The table lists change in volume per atom and distance to the site's neighbours for 7 chromium-doped crystals, calculated with PBE in the unnamed plane-wave code.

| crystal | crystal structure | defect | change in volume (%) | mean distance to neighbours (Å) |
|---|---|---|---|---|
| ZrNiF6 | Fm-3m | Cr-doped, cell of 32 atoms | 1.4 | 2.003 |
| AlNi2O4 | I4_1/amd | Cr-doped, cell of 28 atoms | 0.5 | 1.977 |
| LiCoO2 | R-3m | Cr-doped, +2% biaxial strain in the (0001) plane, cell of 52 atoms | 0.5 | 1.996 |
| Al3FeCo4 | Im-3m | Cr-doped, cell of 32 atoms | 0.0 | 2.476 |
| Al5Mo | R-3c | Cr-doped, cell of 48 atoms | -0.6 | 2.760 |
| Ti6CN5 | Cmmm | Cr-doped, cell of 24 atoms | -0.7 | 2.106 |
| Mo | bcc | Cr-doped, cell of 32 atoms | -0.7 | 2.707 |

A larger distance to the site's neighbours generally goes with a smaller change in volume per atom here, though not in every case. Not every pair fits. Although the distance to the site's neighbours of Cr-doped ZrNiF6 is larger than that of Cr-doped AlNi2O4 (2.003 Å, 1.977 Å), its change in volume per atom, 1.4 %, is larger than the 0.5 % of Cr-doped AlNi2O4. Although Cr-doped ZrNiF6 and Cr-doped AlNi2O4 almost match in distance to the site's neighbours, at 2.003 Å and 1.977 Å, their changes in volume per atom differ clearly, at 1.4 % and 0.5 %. The largest distance to the site's neighbours belongs to Cr-doped Al5Mo, at 2.760 Å, and the smallest distance to the site's neighbours to Cr-doped AlNi2O4, at 1.977 Å.